**On the Fermi velocity and formation energy of crystals of three elements**

What follows is a table of 12 crystals of three elements together with their Fermi velocity and formation energy. The values are not measured but calculated, using PBEsol as implemented in GPAW. The mean atomic mass in the table is not a result of the calculations but follows directly from the chemical formula.

```
crystal  structure  mean Fermi velocity (×10⁵ m/s)  mean atomic mass (u)  formation energy (eV/atom)
LuMgHg2    Heusler                             9.7                 150.1                      −0.498
BeGaPt2    Heusler                             7.3                 117.2                      −0.560
LuIn2Pt     P4/mmm                             7.0                 149.9                      −0.564
NbGe2B         R3m                             6.6                  62.2                       0.100
TlAgSe2       R-3m                             5.7                 117.5                      −0.148
Hg2PF          R3m                             5.4                 112.8                      −0.378
SrZrSi2       Amm2                             4.0                  58.8                      −0.482
HfGe2Pb      P-4m2                             3.7                 132.7                       0.438
Al2CoNi       P2/m                             3.4                  42.9                      −0.319
Nb2FeRu     P4/mmm                             3.3                  85.7                      −0.150
MnNiO2      P4/mmm                             3.2                  36.4                      −0.864
ZnNiS2        C2/m                             3.1                  47.0                      −0.407
```

A tendency can be seen between the two properties, in that a higher mean atomic mass usually comes with a higher Fermi velocity. A departure from this tendency is seen for HfGe2Pb and NbGe2B. Of the two, HfGe2Pb has the higher mean atomic mass, 132.7 u compared with 62.2 u, whereas its Fermi velocity, 3.7 ×10⁵ m/s, is lower than the 6.6 ×10⁵ m/s of NbGe2B. Although the mean atomic mass of LuMgHg2 (150.1 u) is close to that of LuIn2Pt (149.9 u), the two are clearly apart in Fermi velocity, with 9.7 ×10⁵ m/s against 7.0 ×10⁵ m/s.